**Comparison of crystals of space group R32 by band gaps**

Listed are 7 crystals of space group R32 together with their band gaps. The numbers come from calculations with optB86b-vdW, run in VASP 6.6.1. Structures were relaxed with PBE first, and the properties were then calculated on those fixed structures with a different method. The mean atomic mass column is derived from the formula and is not a computed property.

| crystal | mean atomic mass (u) | band gap (eV) |
|---|---|---|
| Zr3W3Bi2 | 155.39 | 0.0 |
| Zr3Mo3Bi2 | 122.44 | 0.0 |
| AlBiO3 | 56.79 | 1.3 |
| BaAl2PbO6 | 49.45 | 0.0 |
| BaHfAl2O6 | 46.58 | 3.1 |
| GeO2 | 34.88 | 2.9 |
| BaTiAl2O6 | 33.52 | 1.6 |

If you separate out the 3 crystals that contain bismuth, their mean band gap comes to 0.4 eV. The remaining crystals have a mean of 1.9 eV. Crystals with a larger band gap tend to have a lower mean atomic mass, though the trend has exceptions. There are exceptions, BaHfAl2O6 among them. Its band gap (3.1 eV) is larger than that of BaTiAl2O6 (1.6 eV), while its mean atomic mass (46.58 u) is higher than that of BaTiAl2O6 (33.52 u).